# Table of distance to the site's neighbours and change in volume per atom for silicon-doped crystals that contain nitrogen

The 15 silicon-doped crystals that contain nitrogen below are listed with their distance to the site's neighbours and change in volume per atom, computed by PBE in VASP 6.6.1.

```
crystal     crystal structure                                                             defect  mean distance to neighbours (Å)  change in volume (%)
Hf2SN2               P6_3/mmc                                         Si-doped, cell of 30 atoms                            2.531                   4.5
Sc2InN3                I4/mmm                                         Si-doped, cell of 30 atoms                            2.520                   5.8
Al2GaIn3N6               P3m1                                         Si-doped, cell of 36 atoms                            2.451                   4.3
ScN                    I4/mmm  Si-doped, −3% biaxial strain in the (001) plane, cell of 32 atoms                            2.401                   2.4
Ga3AlN4                    Pm                                         Si-doped, cell of 32 atoms                            2.270                   4.8
YScInN3                  Imm2  Si-doped, −1% biaxial strain in the (100) plane, cell of 30 atoms                            2.107                  -0.3
TaNO                   P2_1/c                                         Si-doped, cell of 24 atoms                            1.951                   3.0
AlGaPN                    R3m                                         Si-doped, cell of 28 atoms                            1.921                   0.1
B6Sb5N                   P31m                                         Si-doped, cell of 36 atoms                            1.881                   2.5
Ga4InN5                   R3m                                         Si-doped, cell of 30 atoms                            1.811                  -0.4
ScAlGaN3                 P3m1                                         Si-doped, cell of 36 atoms                            1.802                  -1.0
AlGaAsN                   R3m                                         Si-doped, cell of 28 atoms                            1.794                  -0.2
AlGa2N3                    R3                                         Si-doped, cell of 24 atoms                            1.788                   0.7
ScAlN2                     Cm                                         Si-doped, cell of 36 atoms                            1.765                  -1.9
AlGa4B3N8                Pmm2                                         Si-doped, cell of 32 atoms                            1.759                  -1.2
```

- The change in volume per atom ranges from -1.9 % for Si-doped ScAlN2 to 5.8 % for Si-doped Sc2InN3.
- The table shows a broad positive relation between distance to the site's neighbours and change in volume per atom: a larger distance to the site's neighbours usually accompanies a larger change in volume per atom.
- An exception is Si-doped YScInN3: its distance to the site's neighbours is larger than that of Si-doped B6Sb5N (2.107 Å against 1.881 Å), yet its change in volume per atom is smaller (-0.3 % against 2.5 %).
- A further exception is Si-doped Ga4InN5. Its distance to the site's neighbours of 1.811 Å is larger than the 1.788 Å of Si-doped AlGa2N3, yet its change in volume per atom of -0.4 % is smaller than the 0.7 % of Si-doped AlGa2N3.